For 11 films with (110) faces, we calculated the mean nearest-neighbour distance and maximum atomic spin moment with PBEsol in VASP, and the results are collected below.

```
crystal        crystal structure                    film  mean nearest-neighbour distance (Å)  max. spin moment of an atom (μB)
EuZn3(110)                 Fm-3m                   4.7 Å                                 2.68                               6.7
NiPd(110)                 P4/mmm                   9.4 Å                                 2.54                               0.9
Mn2CoPd(110)              P4/mmm                   8.3 Å                                 2.47                               3.7
FeCo2Pt(110)                Pmmm                   8.4 Å                                 2.45                               2.8
AlCo2Pt(110)                   –  8 Å, Pt at the surface                                 2.45                               1.4
CoNiPt(110)                 I4mm                   5.6 Å                                 2.43                               2.0
AlCo2Cu2(110)               Imm2                   8.3 Å                                 2.41                               1.6
CoNiPd(110)                 I4mm                   7.3 Å                                 2.40                               2.0
AlFeCoNi(110)                  –  8 Å, Fe at the surface                                 2.40                               2.9
Ni(110)                      fcc                   9.8 Å                                 2.38                               0.8
MnCo(110)              CsCl type                   6.0 Å                                 2.38                               3.2
```

There is no clear trend linking the maximum atomic spin moment to the mean nearest-neighbour distance in this set.